Computed band gap and formation energy of crystals that contain chlorine

For 13 crystals that contain chlorine, the band gap and formation energy were calculated at the PBEsol level in GPAW. The results are tabulated below. No calculation was needed for the mean atomic mass, which followed from the formula. With PBEsol, calculated band gaps were usually underestimated compared with measurement.

| crystal | structure | band gap (eV) | formation energy (eV/atom) | mean atomic mass (u) |
|---|---|---|---|---|
| Hg2PCl | R3m | 0.00 | -0.1593 | 117 |
| Cs2CaCl4 | I4/mmm | 5.14 | -2.2694 | 64 |
| Au4BrCl3 | P4/mmm | 0.00 | 0.3039 | 122 |
| Li2Cu2AgCl5 | C2/m | 1.06 | -0.9580 | 43 |
| TaGeP2Cl | Ima2 | 0.00 | -0.2086 | 70 |
| KSn2PCl6 | P4/mmm | 0.00 | -0.6105 | 52 |
| Na6ICl5 | Cmmm | 4.48 | -1.7524 | 37 |
| Na8Tl2Br2ClF7 | Pm | 0.71 | -2.1225 | 46 |
| CsNbCl3 | P6_3/mmc | 0.00 | -1.4854 | 66 |
| K2Na2AsCl | Pmn2_1 | 0.00 | -0.8303 | 39 |
| Y3Si2Cl | P-3m1 | 0.00 | -1.0289 | 60 |
| CdCl2 | rutile | 2.47 | -1.1153 | 61 |
| LuYPCl | R3m | 0.00 | -1.5666 | 83 |

A larger band gap mostly went together with a lower formation energy. Against the tendency, Li2Cu2AgCl5 shows a larger band gap than LuYPCl (1.06 eV vs. 0.00 eV), while its formation energy is higher (-0.9580 eV/atom vs. -1.5666 eV/atom). The formation energy was highest for Au4BrCl3 (0.3039 eV/atom) and lowest for Cs2CaCl4 (-2.2694 eV/atom).